# Numerical results for films with (0001) faces: work function, surface energy and density of states near the Fermi level

The following table holds the work function, surface energy and density of states near the Fermi level of 14 films with (0001) faces. The values come from calculations in SIESTA with PBE.

```
crystal,crystal structure,film,work function (eV),surface energy (J/m²),DOS within 0.2 eV of the Fermi level (states/eV per atom)
Lu(0001),hcp,13.7 Å,2.651,1.3,2.1
Zr3Hf(0001),P6_3/mmc,5.1 Å,3.593,1.7,1.7
In(0001),R-3m,14.2 Å,3.644,0.3,0.5
Al(0001),P6_3/mmc,7.1 Å,3.684,0.8,0.4
Ti(0001),hcp,7.0 Å,3.760,2.2,2.1
Fe3Co2(0001),R-3m,12.3 Å,3.972,2.9,0.8
WPb2(0001),P6_222,7.6 Å,3.982,0.6,1.3
VSi2(0001),P6_422,8.5 Å,4.012,2.2,1.0
FeCo2(0001),CdI2 type,12.3 Å,4.660,2.6,1.3
Cu(0001),hcp,10.3 Å,4.724,1.7,0.3
Ni(0001),hcp,10.2 Å,4.772,2.3,2.0
Re(0001),P6_3/mmc,6.7 Å,4.875,3.1,1.1
Os(0001),hcp,13.0 Å,5.142,3.2,0.7
Ni3S2(0001),R32,4.8 Å,5.162,1.3,1.3
```

In this set, the density of states near the Fermi level does not follow the work function in any clear way. A similar work function does not imply a similar density of states near the Fermi level: Cu(0001) has 4.724 eV and 0.3 states/eV per atom, Ni(0001) has 4.772 eV and 2.0 states/eV per atom.